Table of volume per atom and maximum zone-centre phonon frequency without LO shift for crystals that contain arsenic

Listed below are 8 crystals that contain arsenic together with their volume per atom and maximum zone-centre phonon frequency without LO shift, as obtained from calculations with WC in SIESTA.

```
crystal	volume per atom (Å³)	max. phonon at Γ, no LO shift (cm⁻¹)
SrCaAsBr (P4/mmm)	28.6	178
Cd2AsCl (R3m)	27.8	211
InAs (zinc blende)	28.7	216
Ga4SbAs3 (Amm2)	24.6	259
GaAs (wurtzite)	23.1	268
Ag2AuAsS4 (P-42m)	22.4	295
Li2AuAsS4 (P-42m)	20.9	393
PtAs2O6 (P-31m)	10.8	532
```

The data suggest an inverse link between volume per atom and maximum zone-centre phonon frequency without LO shift, in the sense that a lower maximum zone-centre phonon frequency without LO shift is mostly found together with a larger volume per atom. Against this tendency, InAs has a larger volume per atom than SrCaAsBr (28.7 Å³ and 28.6 Å³) but a higher maximum zone-centre phonon frequency without LO shift (216 cm⁻¹ and 178 cm⁻¹). The volume per atom ranges from 10.8 Å³ for PtAs2O6 to 28.7 Å³ for InAs. It should be kept in mind that not every crystal considered here is known to be synthesisable. Some exist only as calculated structures.